# Minimum direct gap and volume per atom for a set of crystals that contain sodium

This table gives calculated values of the minimum direct gap and volume per atom for 16 crystals that contain sodium. All values come from PBEsol calculations run in Quantum ESPRESSO.

| crystal | structure | minimum direct gap (eV) | volume per atom (Å³) |
|---|---|---|---|
| Na2Zn2O3 | P2_1/c | 1.07 | 12.765 |
| NaLi2AgH8N4 | C2 | 2.75 | 9.702 |
| BaNaTiBiO6 | F-43m | 0.73 | 13.245 |
| Na3In2CoO6 | C2/m | 1.36 | 11.411 |
| Na3PS4 | I-43m | 2.13 | 20.829 |
| NaClF2 | R-3m | 3.38 | 15.778 |
| Na3YCl6 | P2_1/c | 5.20 | 24.778 |
| NaCl | rock salt | 4.99 | 22.050 |
| NaLiTa2O6 | Fm-3m | 2.31 | 12.225 |
| KNaSe | Pnma | 2.07 | 27.418 |
| NaLiI2O6 | Pc | 2.26 | 16.825 |
| NaLaTe2 | R-3m | 2.05 | 33.518 |
| NaCl | P6_3/mmc | 4.72 | 26.972 |
| NaBrO3 | P2_13 | 4.39 | 14.985 |
| NaLi7O4 | Cm | 4.31 | 8.892 |
| Na2TaO3 | C2/m | 0.83 | 11.668 |

With 33.518 Å³, the volume per atom of NaLaTe2 is the largest in this table. The volume per atom of NaLi7O4, 8.892 Å³, is the smallest. For these crystals, knowing the minimum direct gap tells you little about the volume per atom. The 8 crystals that contain oxygen have a mean volume per atom of 12.752 Å³, the others one of 22.631 Å³.